Net spin moment per atom, degree of spin polarisation near the Fermi level and density of states near the Fermi level of crystals that contain iron

The table below lists the net spin moment per atom, degree of spin polarisation near the Fermi level and density of states near the Fermi level of 6 crystals that contain iron, as calculated with PBE in FLEUR MaX-R8.1. The column giving the mean atomic mass follows from the formula and therefore carries no computational uncertainty.

\begin{tabular}{lrrrrr}
\hline
crystal & structure & net moment per atom (μB) & mean atomic mass (u) & degree of spin polarisation (\%) & DOS within 0.2 eV of the Fermi level (states/eV per atom) \\
\hline
Fe3Ni2 & R-3m & 1.870 & 57.0 & 69.7 & 1.140 \\
Mn2FePt & P4/mmm & 1.778 & 90.2 & 50.6 & 0.900 \\
ScFe5 & P6/mmm & 1.508 & 54.0 & 13.6 & 0.890 \\
Fe2Ni5Ir & I4/mmm & 1.183 & 74.7 & 34.7 & 0.859 \\
FeCo & C2/m & 2.189 & 57.4 & 59.1 & 0.735 \\
Fe3Sn & P6\_3/mmc & 1.725 & 71.6 & 1.5 & 0.637 \\
\hline
\end{tabular}

A tendency can be seen for the degree of spin polarisation near the Fermi level to be higher in those crystals whose net spin moment per atom is larger. Fe3Sn and Fe2Ni5Ir illustrate that the relation is not strict: Fe3Sn has the larger net spin moment per atom of the two (1.725 μB against 1.183 μB), yet the lower degree of spin polarisation near the Fermi level (1.5 % against 34.7 %). The largest net spin moment per atom in the table belongs to FeCo (2.189 μB), the smallest to Fe2Ni5Ir (1.183 μB).